Computed minimum direct gaps of selected crystals that contain titanium

We report calculated minimum direct gaps for 14 crystals that contain titanium. Calculations used LDA in GPAW 26.7.0. Input structures were relaxed with PBEsol in a separate step. The mean atomic mass is not a calculated quantity. It follows directly from the chemical formula.

```
crystal              mean atomic mass (u)  minimum direct gap (eV)
TiSi2O6 (C222)                      22.23                     4.24
Sr2TiSnO6 (I4/m)                    43.78                     3.04
ZrHfTi2O8 (P2)                      41.12                     2.79
HfTiO4 (P2_12_12)                   48.39                     2.70
TiZn2SnO6 (R3)                      39.33                     2.67
ZrTiGe2O6 (I4mm)                    38.03                     2.58
HfTi2Pb3O9 (Cm)                     69.32                     2.43
Sr2ZrTiO6 (Fm-3m)                   41.03                     2.41
ZrTiO4 (Cmmm)                       33.85                     2.22
BaSrTi2O6 (Pmm2)                    41.67                     2.13
SrTiO3 (I4/mcm)                     36.70                     1.92
Ti2SnPb3O9 (P4/mmm)                 65.34                     1.69
TiGe3O8 (P2/m)                      32.81                     1.24
BaTiFe2O6 (R3)                      39.29                     0.60
```

Within this table, mean atomic mass does not follow minimum direct gap in any evident way. Despite similar minimum direct gap (2.43 eV for HfTi2Pb3O9, 2.41 eV for Sr2ZrTiO6), the mean atomic mass differs markedly: 69.32 u against 41.03 u. The minimum direct gap ranges from 0.60 eV for BaTiFe2O6 to 4.24 eV for TiSi2O6.